# Crystals that contain lead: band gap, density of states near the Fermi level, volume per atom and formation energy

The table lists the band gap, density of states near the Fermi level, volume per atom and formation energy of 11 crystals that contain lead, calculated with r2SCAN in VASP 6.6.1.

```
crystal             band gap (eV)  DOS within 0.2 eV of the Fermi level (states/eV per atom)  volume per atom (Å³)  formation energy (eV/atom)
TiVPb2O6 (P4/mmm)             0.0                                                      0.190                 11.95                      -2.341
TiRuPb2O6 (I4/m)              0.0                                                      0.244                 12.28                      -1.875
NbFePb2O6 (P4/mmm)            0.0                                                      0.117                 12.84                      -1.975
PbSbNO2 (P4/mmm)              0.0                                                      0.092                 13.29                      -0.682
ZrNbPb2O6 (R3m)               0.0                                                      0.384                 14.06                      -2.461
Pt4GePb (P-6m2)               0.0                                                      0.560                 16.93                      -0.005
Pt3Pb (Cu3Au type)            0.0                                                      0.262                 17.20                      -0.117
Zn3Ag3Pb2 (Pmm2)              0.0                                                      0.313                 20.16                       0.096
VPbS2 (P6_3/mmc)              0.0                                                      0.374                 20.19                      -0.881
Rb2PbClF6 (Fm-3m)             0.0                                                      0.888                 21.73                      -2.113
AuSn2Pb2 (Ccc2)               0.0                                                      0.491                 27.48                      -0.006
```

Among the crystals listed, AuSn2Pb2 has the largest volume per atom (27.48 Å³) and TiVPb2O6 the smallest (11.95 Å³). Density of states near the Fermi level and volume per atom broadly go together in this set, with a higher density of states near the Fermi level usually matched by a larger volume per atom.

The tendency does not hold for Pt4GePb compared with VPbS2. Although the density of states near the Fermi level of Pt4GePb is higher, 0.560 states/eV per atom as opposed to 0.374 states/eV per atom, its volume per atom of 16.93 Å³ is smaller than the 20.19 Å³ of VPbS2. The 5 crystals that contain oxygen have a mean volume per atom of 12.88 Å³, compared with 20.62 Å³ for the rest.

These results do not indicate whether each crystal can actually be prepared. Some of the crystals exist only in calculations.